**Crystals of space group P2_1/m that contain oxygen and their minimum direct gaps**

For 8 crystals of space group P2_1/m that contain oxygen, the minimum direct gaps were obtained from mBJ calculations carried out with VASP, and the results are collected in the following table. All calculations start from geometries that had been relaxed with PBEsol. The mean atomic mass is not a result of the calculations but follows directly from the chemical formula.

\begin{tabular}{lrr}
\hline
crystal & minimum direct gap (eV) & mean atomic mass (u) \\
\hline
Y2Si2O7 & 7.3 & 31.45 \\
NaHO & 6.9 & 13.33 \\
RbSO2F & 5.9 & 33.70 \\
K2BiPCO7 & 5.6 & 36.85 \\
LaAlO3 & 5.2 & 42.78 \\
LaYO3 & 5.0 & 55.16 \\
LaLuO3 & 4.8 & 72.38 \\
Mn2SO & 1.2 & 39.48 \\
\hline
\end{tabular}

A higher mean atomic mass is usually accompanied by a smaller minimum direct gap in this table. An exception is LaYO3 compared with Mn2SO. Its mean atomic mass is higher: 55.16 u versus 39.48 u. Its minimum direct gap is larger: 5.0 eV versus 1.2 eV.